### Elastic constant C13 and Debye temperature of crystals of space group R3

For 14 crystals of space group R3, the elastic constant C13 and Debye temperature were calculated with PET-OMat-S, using UPET, and the results are collected in the following table. The mean atomic mass follows from the formula and is therefore not a calculated result.

```
crystal    C13 (GPa)  mean atomic mass (u)  elastic Debye temperature (K)
AlGa5As6        23.6                    69                          324.3
Al3Co4Si       114.7                    43                          542.0
ScAl2BiO6       72.8                    40                          567.7
ZrFe2PbO6       74.4                    51                          404.1
Co3PdSi4       139.8                    49                          503.2
Ru4Ge3C        115.8                    79                          352.8
Li2TiWO6        19.9                    34                          389.0
Ti2FeNiO6      101.8                    31                          548.9
Ni3SO6          77.7                    30                          610.6
BaHfMn2O6       63.7                    52                          401.6
ScAl5N6        106.0                    22                          811.4
Ag6MoSiO8       48.7                    56                          187.0
Ru4Si3Ge       110.3                    70                          434.4
CrFe3O6        125.1                    32                          640.8
```

The Debye temperature and the mean atomic mass tend to move in opposite directions: where the Debye temperature is higher, the mean atomic mass is usually lower. Compare Co3PdSi4 with Li2TiWO6. The Debye temperature is higher for Co3PdSi4 (503.2 K, against 389.0 K), while the mean atomic mass of Co3PdSi4 is higher (49 u, against 34 u). Of the crystals listed, ScAl5N6 has the highest Debye temperature, 811.4 K, and Ag6MoSiO8 the lowest, 187.0 K.